Volume per atom and lattice parameter c for a set of crystals with the rutile structure

For 16 crystals with the rutile structure, volume per atom and lattice parameter c were calculated with PET-MAD-S 1.6 using UPET 0.3.1. The results are given below. The mean atomic mass follows directly from the composition and is not a calculation result.

```
crystal  volume per atom (Å³)  c (Å)  mean atomic mass (u)
Hg2B                    18.76   3.30                137.33
Hf2N                    15.27   3.23                123.66
CaI2                    42.63   4.66                 97.96
PbF2                    20.56   3.95                 81.73
OsO2                    10.63   3.17                 74.08
RuS2                    17.42   3.55                 55.06
CdF2                    15.23   3.52                 50.14
VS2                     17.49   3.20                 38.35
CaCl2                   28.58   4.18                 36.99
ZnF2                    11.53   3.13                 34.46
MgCl2                   21.84   3.71                 31.74
VO2                      9.59   2.75                 27.65
CaF2                    15.92   3.57                 26.02
MgF2                    10.80   3.04                 20.77
CaH2                    15.71   3.67                 14.03
Li2O                     9.35   3.06                  9.96
```

A larger volume per atom mostly goes with a larger lattice parameter c in this table. Compared with CaH2, Hg2B has a larger volume per atom (18.76 Å³ against 15.71 Å³) but a smaller lattice parameter c (3.30 Å against 3.67 Å), contrary to the tendency. A second exception is VS2 against CdF2: the volume per atom of VS2 is larger (17.49 Å³ against 15.23 Å³), yet its lattice parameter c is smaller (3.20 Å against 3.52 Å). The lattice parameter c ranges from 2.75 Å for VO2 to 4.66 Å for CaI2. Averaged over the 4 entries that contain calcium, the lattice parameter c is 4.02 Å, compared with 3.30 Å for the rest.